### Maximum atomic spin moment, substitution energy and maximum gap near the Fermi level for a set of point defects in crystals that contain oxygen

In this example we computed the maximum atomic spin moment, substitution energy and maximum gap near the Fermi level of 11 point defects in crystals that contain oxygen. Every calculation used PBEsol and was run in VASP.

```
crystal	crystal structure	defect	max. spin moment of an atom (μB)	substitution energy (eV)	max. gap near the Fermi level (eV)
Li2WO4	spinel	Ta-doped, cell of 28 atoms	0.143	0.9	4.418
BaZrP2O8	P-3m1	Si-doped, cell of 36 atoms	0.343	1.6	3.941
MnGeO3	R-3	Bi-doped, cell of 40 atoms	4.368	2.8	0.820
LiNO3	R-3c	Mn-doped, cell of 40 atoms	4.242	3.0	1.101
AlAsN2O	Cc	Cd-doped, cell of 30 atoms	0.200	6.2	2.723
Y2Si2O7	C2/m	Ga-doped, cell of 33 atoms	0.293	5.8	4.673
LiNbO3	R3c	Ca-doped, cell of 40 atoms	0.472	7.9	2.718
ScAlO3	R32	Ge-doped, cell of 40 atoms	0.298	5.2	2.766
TiO2	P4_2/mnm	N-doped, cell of 24 atoms	0.457	5.0	1.212
CrBO3	R-3c	Fe-doped, cell of 40 atoms	2.831	2.4	0.538
Li2PNO2	Cmc2_1	Si-doped, cell of 36 atoms	0.226	1.3	5.461
```

Next we compared the maximum atomic spin moment with the maximum gap near the Fermi level. Crystals with a larger maximum atomic spin moment mostly had a smaller maximum gap near the Fermi level, though not in every case. The trend breaks for Si-doped BaZrP2O8 and Cd-doped AlAsN2O. Although the maximum atomic spin moment of Si-doped BaZrP2O8 is larger (0.343 μB, compared with 0.200 μB for Cd-doped AlAsN2O), the maximum gap near the Fermi level of Si-doped BaZrP2O8 is larger (3.941 eV, compared with 2.723 eV).

Si-doped Li2PNO2 was also an exception: its maximum atomic spin moment was larger than that of Ta-doped Li2WO4 (0.226 μB against 0.143 μB), yet its maximum gap near the Fermi level was larger (5.461 eV against 4.418 eV). Of all the crystals, Bi-doped MnGeO3 had the largest maximum atomic spin moment (4.368 μB), while Ta-doped Li2WO4 had the smallest (0.143 μB).